## Computed density of states near the Fermi level and Fermi velocity for crystals of the CdI2 type

For this sheet I ran LDA calculations in Quantum ESPRESSO on 9 crystals of the CdI2 type. The table gives the resulting density of states near the Fermi level and Fermi velocity. All structures were first relaxed with r2SCAN+D3(BJ), and I used them as they were. The mean atomic mass is not a result of my calculations. It follows directly from the formula.

| crystal | DOS within 0.2 eV of the Fermi level (states/eV per atom) | mean atomic mass (u) | mean Fermi velocity (×10⁵ m/s) |
|---|---|---|---|
| PtSe2 | 0.24 | 117.67 | 3.774 |
| VTe2 | 0.84 | 102.05 | 2.516 |
| PdSe2 | 0.42 | 88.12 | 5.571 |
| RuSe2 | 1.27 | 86.34 | 2.756 |
| NiSe2 | 0.49 | 72.21 | 4.998 |
| RuS2 | 1.31 | 55.06 | 2.308 |
| NbS2 | 0.61 | 52.34 | 4.426 |
| TiS2 | 0.18 | 37.33 | 2.838 |
| CoO2 | 0.88 | 30.31 | 1.617 |

Among these crystals, the Fermi velocity of PdSe2 is highest, at 5.571 ×10⁵ m/s, while that of CoO2 is lowest, at 1.617 ×10⁵ m/s. The density of states near the Fermi level and the Fermi velocity tend to move in opposite directions: where the density of states near the Fermi level is higher, the Fermi velocity is mostly lower. I note an exception in NiSe2 and TiS2: NiSe2 has the higher density of states near the Fermi level (0.49 states/eV per atom, against 0.18 states/eV per atom for TiS2), while its Fermi velocity of 4.998 ×10⁵ m/s is higher than the 2.838 ×10⁵ m/s of TiS2. I find no steady trend in the Fermi velocity as one element is replaced by the next heavier one in its group: NiSe2 4.998 ×10⁵ m/s, PdSe2 5.571 ×10⁵ m/s, PtSe2 3.774 ×10⁵ m/s.